# Surface energy and mean nearest-neighbour distance for a set of films with (100) faces

Here you will find 18 films with (100) faces with their surface energy and mean nearest-neighbour distance, each value calculated using PET-OMat-S as implemented in UPET 0.3.1.

```
crystal	crystal structure	film	surface energy (J/m²)	mean nearest-neighbour distance (Å)
CuBiTeO(100)	P4/nmm	8.1 Å	0.288	2.3563
CoAgSn2(100)	Pmn2_1	7.8 Å	0.410	2.6150
AlIn2As3(100)	I-4m2	4.2 Å	0.430	2.5367
NaMnP(100)	P4/nmm	3.8 Å	0.866	2.4846
HfSiS(100)	P4/nmm	3.5 Å	0.987	2.4785
CoPdGe2(100)	Pmn2_1	10.2 Å	1.249	2.3814
HfNiSi2(100)	Pmn2_1	5.8 Å	1.327	2.4457
NiPdSi2(100)	Pmn2_1	6.8 Å	1.356	2.2984
AlCu3(100)	Pmmn	8.5 Å	1.376	2.5763
MoGe2(100)	Pnma	12.6 Å	1.431	2.6045
TiAg(100)	P4/nmm	8.6 Å	1.527	2.7791
Sc4AlN5(100)	I4/m	13.9 Å	1.585	2.1083
CeRu2Si2(100)	I4/mmm	6.2 Å	1.993	2.5253
TiSi(100)	Pnma	9.7 Å	2.275	2.4705
Zr2WSi2(100)	P4/mbm	13.3 Å	2.377	2.5716
TaNbP2(100)	Imm2	5.0 Å	2.567	2.4650
TaMo(100)	Cmmm	6.5 Å	3.064	2.6504
TaWMo(100)	Fmm2	6.4 Å	3.358	2.5983
```

Of all entries, TiAg(100) has the largest mean nearest-neighbour distance (2.7791 Å) and Sc4AlN5(100) has the smallest mean nearest-neighbour distance (2.1083 Å). The surface energy does not appear to depend in any clear way on the mean nearest-neighbour distance for these crystals.